Here we collect the mean nearest-neighbour distance, density and formation energy of 13 crystals that contain ruthenium. The values come from calculations with PBE, run in VASP. The formula alone gives the mean atomic mass. No calculation is needed for it.

| crystal | structure | mean nearest-neighbour distance (Å) | density (g/cm³) | mean atomic mass (u) | formation energy (eV/atom) |
|---|---|---|---|---|---|
| Ta2RuW | P4/mmm | 2.7739 | 16.30 | 161.70 | -0.28 |
| ScRuGe2 | Heusler | 2.7563 | 7.50 | 72.82 | -0.39 |
| TiNbAl4Ru2 | P-4m2 | 2.7092 | 6.22 | 56.36 | -0.45 |
| PtRu4 | P-3m1 | 2.6541 | 14.06 | 119.87 | 0.00 |
| Ta3Co5Rh2Ru2 | Pmm2 | 2.6400 | 12.95 | 103.79 | -0.29 |
| RbRu2Ge2 | Fddd | 2.6173 | 6.44 | 86.57 | -0.03 |
| KLaRu2S6 | P4/mmm | 2.5133 | 4.58 | 57.25 | -0.70 |
| Cu2Ru2SbAs | P4mm | 2.5083 | 8.84 | 87.65 | -0.05 |
| CoNiRu2Si8 | P4mm | 2.3716 | 5.35 | 45.37 | -0.35 |
| Ni3RuSi8 | Pm-3m | 2.3695 | 5.03 | 41.82 | -0.37 |
| Fe3RuSi4 | R3 | 2.3028 | 6.80 | 47.62 | -0.52 |
| SrRuN2 | P4/nmm | 2.1019 | 6.17 | 54.18 | -0.14 |
| Li4Co3RuO8 | R-3m | 1.9979 | 5.22 | 27.10 | -1.42 |

The mean nearest-neighbour distance ranges from 1.9979 Å for Li4Co3RuO8 to 2.7739 Å for Ta2RuW. The mean nearest-neighbour distance tends to follow the mean atomic mass. When the mean atomic mass is higher, the mean nearest-neighbour distance is mostly larger. An exception is Cu2Ru2SbAs. Its mean atomic mass of 87.65 u is higher than the 56.36 u of TiNbAl4Ru2. Its mean nearest-neighbour distance of 2.5083 Å is smaller than the 2.7092 Å of TiNbAl4Ru2. Ta3Co5Rh2Ru2 and ScRuGe2 are another exception. Ta3Co5Rh2Ru2 has the higher mean atomic mass, with 103.79 u against 72.82 u. Yet its mean nearest-neighbour distance is smaller than that of ScRuGe2, with 2.6400 Å against 2.7563 Å.